# The density and mean nearest-neighbour distance of crystals of space group Cm from calculations

For 15 crystals of space group Cm, we compute the density and mean nearest-neighbour distance with r2SCAN, using the unnamed plane-wave code, and collect the results in the table below. The formula of each crystal fixes its mean atomic mass, so this column is not a result of the calculations.

| crystal | density (g/cm³) | mean atomic mass (u) | mean nearest-neighbour distance (Å) |
|---|---|---|---|
| AlGa3AsPN2 | 4.920 | 46.3 | 2.068 |
| Ta3Nb4VC6N2 | 9.956 | 66.6 | 2.191 |
| AlIn3O6 | 6.409 | 46.7 | 1.992 |
| Ti2TaCo3 | 9.392 | 75.6 | 2.454 |
| Ga2In2Sb3P | 5.390 | 95.7 | 2.562 |
| CrPdPt3 | 16.516 | 148.7 | 2.749 |
| Ge2Sn2C | 5.998 | 78.9 | 2.264 |
| AlGaIn2Se6 | 5.393 | 80.0 | 2.528 |
| ZrTaV4 | 8.399 | 79.3 | 2.627 |
| AlGa3SbAsP2 | 4.482 | 61.8 | 2.417 |
| In5Sb2AsP2 | 5.318 | 95.4 | 2.629 |
| Hf2Ti4C3N3 | 8.188 | 52.2 | 2.172 |
| Mg2Cd3Te3Se2 | 4.872 | 92.7 | 2.684 |
| Ga2CuAgTe3Se | 5.837 | 96.6 | 2.513 |
| NbVN2 | 7.320 | 43.0 | 2.112 |

Of all the crystals here, CrPdPt3 shows the largest mean nearest-neighbour distance, at 2.749 Å, while AlIn3O6 shows the smallest mean nearest-neighbour distance, at 1.992 Å. As a rule, the table shows a higher mean atomic mass for crystals whose mean nearest-neighbour distance is larger.

ZrTaV4 does not follow this trend. Its mean nearest-neighbour distance is larger than that of Ga2CuAgTe3Se (2.627 Å against 2.513 Å), but its mean atomic mass is lower (79.3 u against 96.6 u). Mg2Cd3Te3Se2 and Ga2In2Sb3P also break the trend. The mean nearest-neighbour distance of Mg2Cd3Te3Se2 is larger (2.684 Å versus 2.562 Å), yet Mg2Cd3Te3Se2 has a lower mean atomic mass, 92.7 u against 95.7 u.